For 6 crystals with the rutile structure, the table gives the densities as calculated with PBE in the unnamed plane-wave code. The mean atomic mass needs no calculation, since the formula fixes it.

```
crystal  mean atomic mass (u)  density (g/cm³)
Be2Cd                      43             4.22
PbS2                       90             5.44
Fe2F                       44             5.48
Zr2W                      122             8.09
Ta2Mo                     153            11.63
NbW2                      154            12.11
```

The density ranges from 4.22 g/cm³ for Be2Cd to 12.11 g/cm³ for NbW2. Most crystals that have a higher mean atomic mass also show a higher density. The tendency does not hold for PbS2 and Fe2F. With 90 u against 44 u, PbS2 has the higher mean atomic mass, yet its density (5.44 g/cm³) is lower than that of Fe2F (5.48 g/cm³).